This section turns to 11 crystals of space group P4/mmm, whose density, maximum zone-centre phonon frequency without LO shift and mean nearest-neighbour distance were computed with SevenNet-0 as implemented in SevenNet 0.13.0 and are listed in the table that follows.

\begin{tabular}{lrrr}
\hline
crystal & density (g/cm³) & max. phonon at Γ, no LO shift (cm⁻¹) & mean nearest-neighbour distance (Å) \\
\hline
Na4BrCl3 & 2.584 & 200.40 & 3.0552 \\
Tl2SnPbF6 & 6.458 & 367.91 & 2.5478 \\
Sc2InBiN4 & 7.349 & 377.00 & 2.3599 \\
Ba3Hf2TaO9 & 8.282 & 595.79 & 2.2567 \\
FeRuBi2O6 & 8.925 & 634.83 & 2.1353 \\
BaCaRu2O6 & 6.188 & 637.65 & 2.1432 \\
LaYTi2O6 & 5.768 & 663.85 & 2.1202 \\
BaNaZr2O6 & 4.817 & 686.19 & 2.2866 \\
Y2TiAlO6 & 5.220 & 703.03 & 2.0301 \\
Ca2TaFeO6 & 5.441 & 748.43 & 2.0979 \\
LiHf2GaO6 & 6.605 & 757.52 & 2.1844 \\
\hline
\end{tabular}

Within this set, LiHf2GaO6 has the highest maximum zone-centre phonon frequency without LO shift, at 757.52 cm⁻¹, whereas Na4BrCl3 has the lowest maximum zone-centre phonon frequency without LO shift, at 200.40 cm⁻¹. Broadly speaking, the mean nearest-neighbour distance falls as the maximum zone-centre phonon frequency without LO shift rises in this set, so that crystals with a higher maximum zone-centre phonon frequency without LO shift mostly show a smaller mean nearest-neighbour distance. BaNaZr2O6 runs against this tendency: its maximum zone-centre phonon frequency without LO shift of 686.19 cm⁻¹ is higher than that of FeRuBi2O6 (634.83 cm⁻¹), yet its mean nearest-neighbour distance, 2.2866 Å, is larger than the 2.1353 Å found for FeRuBi2O6.